### Log entry: mean nearest-neighbour distance and density of crystals of four elements

I calculated the mean nearest-neighbour distance and density of 11 crystals of four elements with r2SCAN in the unnamed code, and the table below lists the results. The mean atomic mass is fixed by the formula, so it is not part of the calculated results.

| crystal | structure | mean atomic mass (u) | mean nearest-neighbour distance (Å) | density (g/cm³) |
|---|---|---|---|---|
| Ga5InAs2N8 | P-42m | 45 | 1.9983 | 5.9 |
| PdPtSnBi | P3m1 | 157 | 2.7679 | 12.2 |
| Si4GeSnO12 | C222 | 28 | 1.6334 | 3.0 |
| Sr2NbInO6 | P4/mmm | 48 | 2.1477 | 5.8 |
| Mg2ZnCdSe4 | P4/mmm | 68 | 2.7510 | 5.4 |
| InAgSeS | R3m | 83 | 2.7275 | 6.5 |
| Ca6SiGeO2 | P4/mmm | 37 | 2.5442 | 3.0 |
| ZrInCdNi2 | Cmmm | 87 | 2.5898 | 8.5 |
| AlGa4InN6 | Cm | 42 | 1.9349 | 5.9 |
| Al2W2SO7 | Imm2 | 47 | 1.8637 | 7.0 |
| ZrSiGe2O8 | Pmmm | 33 | 1.8715 | 5.5 |

Of all rows, PdPtSnBi shows the largest mean nearest-neighbour distance, at 2.7679 Å. The smallest mean nearest-neighbour distance belongs to Si4GeSnO12, at 1.6334 Å. Where the mean nearest-neighbour distance is larger, the mean atomic mass is usually higher too. The rule is not strict. I note Ca6SiGeO2 as an exception. Against Al2W2SO7, it has the larger mean nearest-neighbour distance (2.5442 Å against 1.8637 Å), while its mean atomic mass is lower (37 u against 47 u). The mean nearest-neighbour distance hardly separates PdPtSnBi from InAgSeS (2.7679 Å against 2.7275 Å), while the mean atomic mass does: 157 u against 83 u.